## Calculated minimum optical phonon frequency, maximum zone-centre phonon frequency without LO shift and mean nearest-neighbour distance of crystals that contain silver

We report here the minimum optical phonon frequency, maximum zone-centre phonon frequency without LO shift and mean nearest-neighbour distance of 6 crystals that contain silver, each calculated with PET-OMat-S in UPET.

```
crystal            min. optical phonon at Γ (cm⁻¹)  max. phonon at Γ, no LO shift (cm⁻¹)  mean nearest-neighbour distance (Å)
NaAgO2 (C2/m)                                  117                                   554                               2.1302
AgO (P4_2/mmc)                                 107                                   432                               2.1563
Al3Cu2Ag (Fmm2)                                 83                                   316                               2.5363
Al2AgAu (Cmmm)                                 -82                                   280                               2.6980
Li2AgSb (Cmcm)                                  28                                   350                               2.7846
In2Ag3Au3 (P-6m2)                               35                                   147                               2.9694
```

The minimum optical phonon frequency ranges from -82 cm⁻¹ for Al2AgAu to 117 cm⁻¹ for NaAgO2. Crystals with a larger mean nearest-neighbour distance tend to have a lower minimum optical phonon frequency. For In2Ag3Au3 and Al2AgAu, the trend does not hold: the mean nearest-neighbour distance is 2.9694 Å for In2Ag3Au3 and 2.6980 Å for Al2AgAu, whereas the minimum optical phonon frequency is 35 cm⁻¹ and -82 cm⁻¹, respectively, so the minimum optical phonon frequency of In2Ag3Au3 is higher. Imaginary frequencies appear in the table as negative values. Their presence shows that the structure is dynamically unstable in the form considered.